Here we have 15 point defects in crystals that contain silicon, and the table gives their substitution energy, density of states near the Fermi level and distance to the site's neighbours as we calculate them with PBEsol in VASP 6.6.1.

| crystal | crystal structure | defect | substitution energy (eV) | DOS within 0.4 eV of the Fermi level (states/eV per atom) | mean distance to neighbours (Å) |
|---|---|---|---|---|---|
| Y3Si2I | P-3m1 | P-doped, cell of 24 atoms | −2.23 | 0.3 | 2.8159 |
| CaNi4Si2Pb | P-6m2 | Pt-doped, cell of 32 atoms | −0.42 | 0.6 | 2.5706 |
| Ta5Si3 | P6_3/mcm | Mo-doped, cell of 32 atoms | −0.02 | 0.6 | 2.5964 |
| Ti2NbMoSi4 | Pmm2 | Hf-doped, cell of 32 atoms | 0.40 | 0.5 | 2.7485 |
| NiSi2 | fluorite | Ge-doped, cell of 24 atoms | 0.49 | 0.3 | 2.3825 |
| SiAs2 | Pa-3 | Te-doped, cell of 24 atoms | 0.54 | 0.2 | 2.6677 |
| Ti3WSi4 | Pmm2 | Mn-doped, cell of 32 atoms | 0.56 | 0.6 | 2.6896 |
| Ti3V2Si3 | P6_3/mcm | W-doped, cell of 32 atoms | 0.60 | 0.7 | 2.5581 |
| HfTi3Si8 | Amm2 | As-doped, cell of 36 atoms | 0.67 | 0.3 | 2.5369 |
| MoSiGe | I4mm | Re-doped, cell of 27 atoms | 0.69 | 0.2 | 2.6551 |
| TiNiSi2 | P4/mmm | Ta-doped, cell of 32 atoms | 0.94 | 0.5 | 2.6465 |
| TaSi3C4 | P3m1 | V-doped, cell of 32 atoms | 1.27 | 0.3 | 1.9682 |
| BaSrSi4 | P2/m | Rb-doped, cell of 24 atoms | 1.61 | 0.3 | 3.2640 |
| ZrTiMoSi6 | P2 | Y-doped, cell of 36 atoms | 1.65 | 0.3 | 2.7675 |
| CoNiSi4 | Pmmn | Cu-doped, cell of 24 atoms | 2.27 | 0.2 | 2.3719 |

Of all these crystals, V-doped TaSi3C4 shows the smallest distance to the site's neighbours at 1.9682 Å, while Rb-doped BaSrSi4 reaches 3.2640 Å, the largest distance to the site's neighbours here. Substitution energy goes up and down with no clear relation to distance to the site's neighbours in these crystals. For P-doped Y3Si2I we find a distance to the site's neighbours of 2.8159 Å and a substitution energy of −2.23 eV. For Y-doped ZrTiMoSi6 the distance to the site's neighbours is about the same, 2.7675 Å, but the substitution energy is clearly different, 1.65 eV.

All defects here carry no charge. Their energies refer to atoms exchanged with the pure elements.